**Net spin moment per atom and volume per atom of crystals of space group Fm-3m**

Below you'll find net spin moment per atom and volume per atom for 15 crystals of space group Fm-3m. These are calculated values. I used VASP with PBE. The mean atomic mass only depends on the formula. It isn't one of the calculated values.

| crystal | net moment per atom (μB) | volume per atom (Å³) | mean atomic mass (u) |
|---|---|---|---|
| Hf6V8Fe8Si7 | 0.0 | 14.2 | 73.17 |
| Nb6Zn16FeCo6 | 0.1 | 14.2 | 69.41 |
| Ba2SrIrO6 | 0.3 | 16.3 | 65.05 |
| Ti3Mo | 0.5 | 16.5 | 59.89 |
| GaFe3 | 1.5 | 11.9 | 59.31 |
| Zr6Co16Si7 | 0.0 | 12.7 | 58.17 |
| Fe3Co | 2.3 | 11.5 | 56.62 |
| Mg6Mn16SiGe6 | 1.4 | 14.6 | 51.33 |
| AlFe6SbN2 | 1.1 | 11.5 | 51.18 |
| V6Ni16Si7 | 0.2 | 11.6 | 49.70 |
| Cs2LiMoF6 | 0.3 | 16.9 | 48.27 |
| Fe8CN | 1.8 | 10.9 | 47.28 |
| Sc3Fe20B6 | 1.3 | 10.8 | 45.40 |
| Mn21Al2B6 | 0.7 | 10.2 | 43.88 |
| Mn20Al3B6 | 0.7 | 10.3 | 42.92 |

Of all these crystals, Cs2LiMoF6 has the largest volume per atom and Mn21Al2B6 the smallest. The values are 16.9 Å³ and 10.2 Å³. Crystals with a higher mean atomic mass mostly have a larger volume per atom as well. It's a tendency, not a rule.

The trend breaks for GaFe3 and Cs2LiMoF6. Their mean atomic masses are 59.31 u and 48.27 u, their volumes per atom 11.9 Å³ and 16.9 Å³. So GaFe3 has the higher mean atomic mass but a smaller volume per atom. A similar mean atomic mass doesn't mean a similar volume per atom. Mg6Mn16SiGe6 has 51.33 u and AlFe6SbN2 has 51.18 u, yet their volumes per atom are 14.6 Å³ and 11.5 Å³. I split the table. The 3 crystals that contain boron average 10.4 Å³ in volume per atom. The remaining ones average 13.6 Å³. Measured volumes are usually a little smaller than those from PBE. So the densities here are likely a little low.